### Table of work function and density of states near the Fermi level for films with (001) faces

This table contains 15 films with (001) faces. Their work function and density of states near the Fermi level were not taken from experiment but calculated with WC in Quantum ESPRESSO. These calculations were performed on structures that had already been relaxed at the PBEsol level.

```
crystal        crystal structure                     film  work function (eV)  DOS within 0.2 eV of the Fermi level (states/eV per atom)
TiN(001)               rock salt                   12.6 Å                 2.9                                                        0.4
ZrTiN2(001)                 Pmmn                   12.4 Å                 3.0                                                        0.5
Hf2Ta3(001)                    –   9 Å, Hf at the surface                 3.5                                                        1.2
W2Ge3O10(001)                  –    7 Å, W at the surface                 3.6                                                        0.3
GaIn2(001)                I4/mmm                   18.9 Å                 4.0                                                        0.4
ZrTiCo(001)                    –  10 Å, Zr at the surface                 4.0                                                        1.1
Hf3W2C5(001)                   –   12 Å, W at the surface                 4.1                                                        0.5
HfC(001)                       –  12 Å, Hf at the surface                 4.2                                                        0.1
Ti2Co(001)                     –  10 Å, Ti at the surface                 4.2                                                        1.4
RuO2(001)                 rutile                    7.7 Å                 4.3                                                        0.5
Cr5Se4O6(001)                  –   7 Å, Se at the surface                 4.7                                                        0.5
IrSi(001)                   Pnma                   12.5 Å                 4.8                                                        0.5
MnP(001)                    Pnma                   11.6 Å                 5.0                                                        0.6
Cr5S4O6(001)                   –    7 Å, S at the surface                 5.4                                                        0.3
CrO2(001)                      –    7 Å, O at the surface                 5.9                                                        0.2
```

In this table, the work function does not follow the density of states near the Fermi level in any clear way. At the upper end of the range of work function lies CrO2(001) with 5.9 eV. At the lower end lies TiN(001) with 2.9 eV.